Net spin moments per atom across crystals that contain tin

We ran PBEsol calculations in FLEUR MaX-R8.1 on 11 crystals that contain tin, and the table shows the resulting net spin moments per atom. Structure relaxation was done separately with PBE before the calculations shown here. The mean atomic mass in the table was not calculated but simply worked out from each formula.

```
crystal              mean atomic mass (u)  net moment per atom (μB)
FeRe2SnC (P4/mmm)                   111.8                      0.24
CoAg2Sn (Heusler)                    98.3                      0.39
CoSn (NiAs type)                     88.8                      0.40
FeCoSn2 (P6/mmm)                     88.0                      0.44
FeSn (P6/mmm)                        87.3                      0.00
YMn6Ge2Sn4 (P6/mmm)                  79.9                      0.95
Mn5Sn3 (P6_3/mcm)                    78.9                      1.88
TiCo2Sn (Heusler)                    71.1                      0.50
Mg3MnNi8Sn4 (Pm-3m)                  67.0                      0.23
MnSnO3 (R-3)                         44.3                      0.00
MnSnO3 (R3c)                         44.3                      0.99
```

Although the mean atomic mass of YMn6Ge2Sn4 (79.9 u) is almost equal to that of Mn5Sn3 (78.9 u), the two crystals differ markedly in net spin moment per atom: 0.95 μB against 1.88 μB. In this table the mean atomic mass and the net spin moment per atom show no clear relation to each other. If we separate out the 5 crystals that contain manganese, their mean net spin moment per atom is 0.81 μB, against 0.33 μB for the remainder of the table.